### Elastic constant C33, transverse speed of sound and Young's modulus for a set of crystals that contain oxygen

All elastic constant C33, transverse speed of sound and Young's modulus values in the following table come from MACE-MPA-0 calculations in MACE. The table covers 17 crystals that contain oxygen.

| crystal | structure | C33 (GPa) | transverse speed of sound (km/s) | Young's modulus (GPa) |
|---|---|---|---|---|
| Na4PtO4 | I4/m | 112 | 1.92 | 45 |
| InAsO3 | R3m | 94 | 2.23 | 66 |
| LiHgO | P4/mmm | 226 | 1.83 | 80 |
| Li6MgO4 | P6_3mc | 173 | 3.84 | 82 |
| Li2VBiO6 | R3 | 99 | 2.43 | 84 |
| BaSnO3 | R-3 | 105 | 2.34 | 87 |
| LiNbAgBiO6 | R3 | 140 | 2.65 | 120 |
| InCuSn2O6 | R3 | 121 | 2.63 | 121 |
| Sr2WO4 | I4/mmm | 171 | 2.81 | 139 |
| MgHfAl2O6 | P-3m1 | 187 | 3.36 | 166 |
| Y2AlInO6 | R3 | 232 | 3.51 | 176 |
| Li2PtOsO6 | R-3 | 194 | 2.95 | 178 |
| Ga3InB4O12 | R32 | 233 | 3.87 | 187 |
| KSn2BiO6 | P4/mmm | 290 | 3.24 | 189 |
| BaSn2PbO6 | P4/mmm | 248 | 3.17 | 199 |
| Ba2CaSn3O9 | P4/mmm | 260 | 3.57 | 203 |
| Ba4CaSn5O15 | P4/mmm | 254 | 3.53 | 204 |

The elastic constant C33 ranges from 94 GPa for InAsO3 up to 290 GPa for KSn2BiO6. As a rule, where the Young's modulus is higher, the elastic constant C33 is higher too. Not every pair fits. The elastic constant C33 of InCuSn2O6 is lower than that of LiHgO (121 GPa against 226 GPa), although the Young's modulus of InCuSn2O6 is higher (121 GPa against 80 GPa).